This table collects calculated maximum shift of a host atom and defect formation energy for 10 fluorine interstitials, obtained with SevenNet-l3i5 in SevenNet 0.13.0.

| crystal | crystal structure | defect | max. shift of a host atom (Å) | defect formation energy (eV) |
|---|---|---|---|---|
| Hf2SiGeO8 | I-4 | F interstitial, cell of 25 atoms | 0.62 | 1.244 |
| ZnIn2O4 | spinel | F interstitial, cell of 29 atoms | 0.13 | 0.248 |
| ZnCu2O4 | I4_1/amd | F interstitial, cell of 29 atoms | 0.82 | 0.128 |
| Ba2ZrHfO6 | P4/mmm | F interstitial, cell of 31 atoms | 0.88 | -0.318 |
| Si | I4_1/amd | F interstitial, −0.8% biaxial strain in the (001) plane, cell of 33 atoms | 0.66 | -1.013 |
| Si3Ge2 | R-3m | F interstitial, cell of 31 atoms | 0.64 | -1.237 |
| Si7Ge3 | R3m | F interstitial, cell of 31 atoms | 1.11 | -1.246 |
| AlGa2P3 | P3m1 | F interstitial, cell of 25 atoms | 0.21 | -2.272 |
| RbZn4As3 | P4/mmm | F interstitial, cell of 33 atoms | 0.77 | -2.417 |
| AlIn2P3 | P3m1 | F interstitial, cell of 25 atoms | 0.27 | -2.808 |

In this table, the defect formation energy and the maximum shift of a host atom show no clear relation. The largest maximum shift of a host atom belongs to the F interstitial in Si7Ge3, at 1.11 Å, while the F interstitial in ZnIn2O4 has the smallest, at 0.13 Å. The energies listed are for neutral defects, taking the pure elements as the source and sink of atoms.